## Calculated estimated Vickers hardness, density, Debye temperature and bulk modulus of crystals that contain germanium

The estimated Vickers hardness, density, Debye temperature and bulk modulus of 9 crystals that contain germanium follow, all computed in the unnamed plane-wave code with PBEsol.

```
crystal            estimated Vickers hardness (GPa)  density (g/cm³)  elastic Debye temperature (K)  bulk modulus (GPa)
Si7GeC8 (Pm)                                     27             3.60                           1060              217.68
Ge2SnN4 (Imma)                                   21             6.87                            664              205.82
SiGeSnN4 (P2_1/m)                                 9             5.03                            493              175.99
SiGe4Sn3C8 (Fmm2)                                19             6.11                            626              167.55
Si2Ge2SnC (P3m1)                                  9             4.75                            428               89.63
Si8GeSn (P1)                                      8             3.22                            490               83.85
Si9Ge2Sn (P31m)                                   8             3.34                            480               83.49
SiGe (wurtzite)                                   9             3.94                            452               81.11
Ge3Sn (Fmm2)                                      4             5.15                            252               53.69
```

A higher bulk modulus mostly goes with a higher Debye temperature. Exceptions exist, among them Si2Ge2SnC and Si9Ge2Sn. The bulk modulus of Si2Ge2SnC is higher (89.63 GPa versus 83.49 GPa), while its Debye temperature is lower (428 K versus 480 K). At the top in bulk modulus stands Si7GeC8 with 217.68 GPa, at the bottom Ge3Sn with 53.69 GPa.